For 11 crystals that contain oxygen, the table gives the formation energy, maximum zone-centre phonon frequency without LO shift, minimum optical phonon frequency and volume per atom. These are calculated values, obtained with MACE-MPA-0 in MACE.

```
crystal     structure  formation energy (eV/atom)  max. phonon at Γ, no LO shift (cm⁻¹)  min. optical phonon at Γ (cm⁻¹)  volume per atom (Å³)
Ba2SrPb3O9         Pm                      -1.814                                575.48                            20.20                  16.3
BaCaTiO4         I4mm                      -3.097                                592.70                           -93.83                  14.4
ReO3        ReO3 type                      -1.811                                696.79                           229.73                  13.6
La2InRuO6        I4/m                      -2.383                                629.78                          -166.38                  13.4
MgSnBi2O6      P4/mmm                      -1.561                                783.36                          -227.82                  12.9
Sr2PtSO6         I4/m                      -1.602                                633.25                           -69.39                  12.7
Cd4SiSnO8        P2/m                      -1.608                                722.03                          -191.64                  12.3
Ca2TiRuO6        Pmm2                      -2.536                                715.49                            38.95                  12.1
Y2ScAlO6         I4/m                      -3.447                                753.05                          -208.42                  11.5
AlGaCu2O4        C2/m                      -1.823                                670.43                           103.42                  10.9
Sc2ZnGeO6      P4/mmm                      -2.003                                807.50                          -291.85                  10.8
```

Looking down the table, you will see that a smaller volume per atom mostly comes with a higher maximum zone-centre phonon frequency without LO shift, although not in every case. MgSnBi2O6 runs against this trend. Its maximum zone-centre phonon frequency without LO shift is higher than that of AlGaCu2O4 (783.36 cm⁻¹ against 670.43 cm⁻¹), yet its volume per atom is larger (12.9 Å³ against 10.9 Å³). At 16.3 Å³, Ba2SrPb3O9 tops the table in volume per atom, while Sc2ZnGeO6 sits at the bottom with 10.8 Å³. Negative values in this phonon table are how imaginary frequencies are listed. If one appears, the crystal is not stable in the structure given here.